**Computed Poisson's ratio, minimum direct gap and mean nearest-neighbour distance of crystals that contain germanium**

We calculated Poisson's ratio, minimum direct gap and mean nearest-neighbour distance for 10 crystals that contain germanium with r2SCAN in VASP, and the results are collected in the table below. The mean atomic mass in the table is not a calculated result. It follows directly from the formula.

```
crystal	Poisson's ratio	minimum direct gap (eV)	mean nearest-neighbour distance (Å)	mean atomic mass (u)
Si3GeO8 (Cmmm)	0.220	4.83	1.78	23.74
Mg4SiGe (P4/mmm)	0.162	0.41	2.74	32.99
Si7Ge (P-4m2)	0.210	0.88	2.36	33.65
Si7Ge (Pm)	0.212	0.60	2.35	33.65
SiGe2SnO8 (Pmmm)	0.270	2.39	1.86	35.00
ZrGeO4 (Cmmm)	0.287	1.93	1.94	37.98
SiGeSn2O8 (I-4m2)	0.318	2.47	1.75	38.84
GeS2 (I-42d)	0.224	3.18	2.23	45.58
Si4GeSn3 (P-43m)	0.222	0.69	2.51	67.64
ZrMnIrGe (F-43m)	0.321	0.82	2.68	102.75
```

Sorting by mean atomic mass mostly sorts by Poisson's ratio as well: crystals with a higher mean atomic mass generally show a higher Poisson's ratio. Si4GeSn3 goes against this: its mean atomic mass is higher than that of ZrGeO4 (67.64 u against 37.98 u), yet its Poisson's ratio is lower (0.222 against 0.287). Crystals that contain oxygen (4 of them) average 0.274 in Poisson's ratio, compared with 0.225 for the remainder. The highest Poisson's ratio in the table belongs to ZrMnIrGe, at 0.321, and the lowest to Mg4SiGe, at 0.162.